### Band gap and electronic permittivity across crystals of space group R-3m that contain oxygen

Below are 13 crystals of space group R-3m that contain oxygen. For each, band gap and electronic permittivity were computed with r2SCAN in the unnamed plane-wave code.

```
crystal    band gap (eV)  electronic relative permittivity
GaCuO2              1.30                               5.5
Cs2O                1.31                               4.0
Cs2Ge2O3            1.45                               4.1
Cs2Pb2O3            1.64                               4.4
Ba2CuO2F            2.54                               3.5
YAgO2               2.86                               4.6
BaSrO2              3.03                               3.7
Ca2AuBrO2           3.25                               4.0
Sr3Ta2O8            4.88                               3.3
Ba3Ta2O8            5.22                               3.5
Ba3Nb2O8            5.27                               3.6
NaAlO2              5.90                               2.8
LiAlO2              7.47                               2.9
```

Where the band gap is larger, the electronic permittivity is mostly lower. YAgO2 and Cs2O go against this. YAgO2 has the larger band gap (2.86 eV against 1.31 eV) but the higher electronic permittivity (4.6 against 4.0). GaCuO2 and Cs2O have nearly the same band gap, 1.30 eV and 1.31 eV. Their electronic permittivity differs clearly, 5.5 against 4.0. The crystals that contain caesium, 3 of them, have a mean band gap of 1.47 eV. For those that do not, it is 4.17 eV. The largest band gap belongs to LiAlO2 (7.47 eV), and the smallest band gap to GaCuO2 (1.30 eV).